### Calculated degrees of spin polarisation near the Fermi level for crystals that contain selenium

The values of degrees of spin polarisation near the Fermi level shown here for 13 crystals that contain selenium come from r2SCAN calculations carried out in VASP 6.6.1. The crystal structures were relaxed beforehand with PBEsol. The mean atomic mass is not a calculated result. It follows directly from the chemical formula.

```
crystal     structure  degree of spin polarisation (%)  mean atomic mass (u)
MnPdTe2Se2       P2/m                               10                 95.75
MnHgSeS           R3m                                7                 91.64
ZrHfVSe6         P3m1                                1                 88.28
VAuSeO           Pmm2                               27                 85.72
Fe4Te3Se        P-6m2                               42                 85.64
La2TiFeSe6      Fm-3m                               58                 85.54
Mn4Te3Se        P-6m2                               27                 85.19
Fe2TeSe          Pmmn                               39                 79.57
NbVSe4           Cmmm                               55                 76.62
Fe3Se4           C2/m                               27                 69.06
Cr2Se3            R-3                               91                 68.18
MnSe        NiAs type                               30                 66.95
V2SeO2         I4_1md                               68                 42.57
```

The degree of spin polarisation near the Fermi level and the mean atomic mass run roughly against each other in this table, in that a higher degree of spin polarisation near the Fermi level usually comes with a lower mean atomic mass. One exception is Fe4Te3Se against Fe3Se4: Fe4Te3Se has the higher degree of spin polarisation near the Fermi level (42 % against 27 %), yet its mean atomic mass is higher, at 85.64 u compared with 69.06 u.